11 crystals of space group R3m that contain sulfur listed. Their band gap and minimum optical phonon frequency were calculated with PBE, run in GPAW.

| crystal | band gap (eV) | min. optical phonon at Γ (cm⁻¹) |
|---|---|---|
| AgSbS2 | 0.4 | 20 |
| CdHgTeS | 0.0 | 24 |
| ZnHgTeS | 0.0 | 32 |
| CdHgS2 | 0.2 | 32 |
| MgPbS2 | 1.3 | 36 |
| InCuSeS | 0.0 | 39 |
| ZnHgS2 | 0.4 | 40 |
| MgHgS2 | 0.8 | 47 |
| MgCdS2 | 1.9 | 63 |
| Na2Li2SeS | 2.6 | 83 |
| GeS | 0.5 | 124 |

Split the table. The 5 crystals that contain mercury have a mean band gap of 0.3 eV. The remaining ones have 1.1 eV. Most crystals here follow one pattern. The higher the minimum optical phonon frequency, the larger the band gap. A few break it. InCuSeS is an exception with respect to AgSbS2. Its minimum optical phonon frequency is higher (39 cm⁻¹ against 20 cm⁻¹), but its band gap is smaller (0.0 eV against 0.4 eV). A further exception is ZnHgS2 versus MgPbS2. ZnHgS2 has minimum optical phonon frequency 40 cm⁻¹ and band gap 0.4 eV. MgPbS2 has minimum optical phonon frequency 36 cm⁻¹ and band gap 1.3 eV. The higher minimum optical phonon frequency goes with the smaller band gap here too.